Films that contain oxygen: computed mean nearest-neighbour distance and electron affinity

The table summarizes the mean nearest-neighbour distance and electron affinity computed for 9 films that contain oxygen, using the r2SCAN method as implemented in VASP 6.6.1.

```
crystal        crystal structure    film  mean nearest-neighbour distance (Å)  electron affinity (eV)
TiGeO4(010)                 Cmmm   6.5 Å                               1.8445                    6.00
Ti2N2O(010)                   Cc   5.1 Å                               1.8736                    4.15
LiScO2(001)             P4_12_12   4.9 Å                               1.9005                    1.36
TiO2(001)               I4_1/amd   7.2 Å                               1.9350                    4.55
HfNbNO3(100)                P2_1   9.9 Å                               1.9747                    4.36
ZrHfO4(010)                   Pc   5.2 Å                               1.9946                    3.19
Sr2MgWO6(100)               I4/m  11.1 Å                               2.0068                    3.41
Na2TeO3(100)                Pma2  15.9 Å                               2.0290                    1.30
PbO2(100)                 rutile  10.0 Å                               2.1450                    7.33
```

The largest mean nearest-neighbour distance is found for PbO2(100) (2.1450 Å), the smallest for TiGeO4(010) (1.8445 Å). For the crystals considered here, electron affinity and mean nearest-neighbour distance vary largely independently of each other.